Table of substitution energy and density of states near the Fermi level for point defects in crystals that contain selenium

Below are the substitution energy and density of states near the Fermi level of 20 point defects in crystals that contain selenium. All values come from rev-vdW-DF2 calculations run in Quantum ESPRESSO.

| crystal | crystal structure | defect | substitution energy (eV) | DOS within 0.4 eV of the Fermi level (states/eV per atom) |
|---|---|---|---|---|
| MoSnSe4 | P-6m2 | P-doped, cell of 24 atoms | 0.917 | 0.352 |
| Pd2Se3S | P2_1 | I-doped, cell of 24 atoms | 0.814 | 0.358 |
| ZrHf2Te2Se4 | P3m1 | P-doped, cell of 36 atoms | 1.614 | 0.236 |
| NbMoSe4 | P-6m2 | W-doped, cell of 24 atoms | 0.371 | 0.402 |
| NbMoSe2S2 | P3m1 | I-doped, cell of 24 atoms | -0.004 | 0.315 |
| PtSnSe4 | P2/m | Sb-doped, cell of 24 atoms | 0.893 | 0.263 |
| ZrWTe2Se2 | P3m1 | Sb-doped, cell of 24 atoms | 3.359 | 0.394 |
| Pt3Se5S | Cm | As-doped, cell of 27 atoms | 0.131 | 0.255 |
| NbWSe2S2 | P-6m2 | Br-doped, cell of 24 atoms | 1.262 | 0.461 |
| TiPbSe2S2 | P3m1 | Nb-doped, cell of 24 atoms | -3.396 | 0.438 |
| GeSnSe4 | P-3m1 | Ga-doped, cell of 24 atoms | 0.298 | 0.476 |
| TaWTe3Se | P3m1 | In-doped, cell of 24 atoms | 2.117 | 0.666 |
| GaIn2SeS3 | P3m1 | Sb-doped, cell of 28 atoms | 1.092 | 0.362 |
| PtSe2 | CdI2 type | In-doped, cell of 27 atoms | 0.370 | 0.305 |
| TaWSeS3 | P3m1 | Te-doped, cell of 36 atoms | 0.877 | 0.351 |
| HfTaSe4 | P-3m1 | Nb-doped, cell of 24 atoms | -0.165 | 0.362 |
| TiPtTe2Se2 | Pm | S-doped, cell of 24 atoms | -0.393 | 0.339 |
| TaMoTe2Se2 | P3m1 | In-doped, cell of 24 atoms | 2.927 | 0.682 |
| TaMoSe4 | P-6m2 | Nb-doped, cell of 24 atoms | -0.170 | 0.373 |
| TiSe2 | CdI2 type | La-doped, cell of 27 atoms | 0.318 | 0.327 |

Here the substitution energy shows no consistent relation to the density of states near the Fermi level. Of all entries, Sb-doped ZrWTe2Se2 has the highest substitution energy (3.359 eV) and Nb-doped TiPbSe2S2 the lowest (-3.396 eV).

All defects are neutral. Their energies refer to atoms exchanged with the pure elements.